For 8 films with (001) faces, the electron affinity, ionisation energy and band gap were calculated with SCAN. The calculations were run in VASP, and the results are collected in the table. Prior to these calculations, the structures were relaxed with PBE.

```
crystal         crystal structure                    film  electron affinity (eV)  ionisation energy (eV)  band gap (eV)
SiO2(001)                P4_12_12                   5.3 Å                   4.651                     8.4           3.75
Ga2Ge2O7(001)                C2/c                   9.3 Å                   4.541                     7.8           3.21
SiGeO4(001)                P2_1/c                   7.1 Å                   4.028                     7.6           3.57
CaWO4(001)                 I4_1/a                   8.6 Å                   3.666                     8.0           4.33
PbSe(001)               rock salt                  18.6 Å                   3.654                     4.7           1.09
Si(001)                   diamond         6.8 Å, H-capped                   3.574                     5.5           1.97
TlI(001)                rock salt                   7.1 Å                   2.597                     5.7           3.09
Hf2Ge3O10(001)                  –  7 Å, Hf at the surface                   2.241                     4.1           1.87
```

Crystals with a higher ionisation energy tend to have a larger band gap as well. This does not hold for every pair. SiO2(001) has a higher ionisation energy than CaWO4(001) (8.4 eV against 8.0 eV), but a smaller band gap (3.75 eV against 4.33 eV). Of all crystals in the table, Hf2Ge3O10(001) has the lowest ionisation energy (4.1 eV) and SiO2(001) the highest (8.4 eV).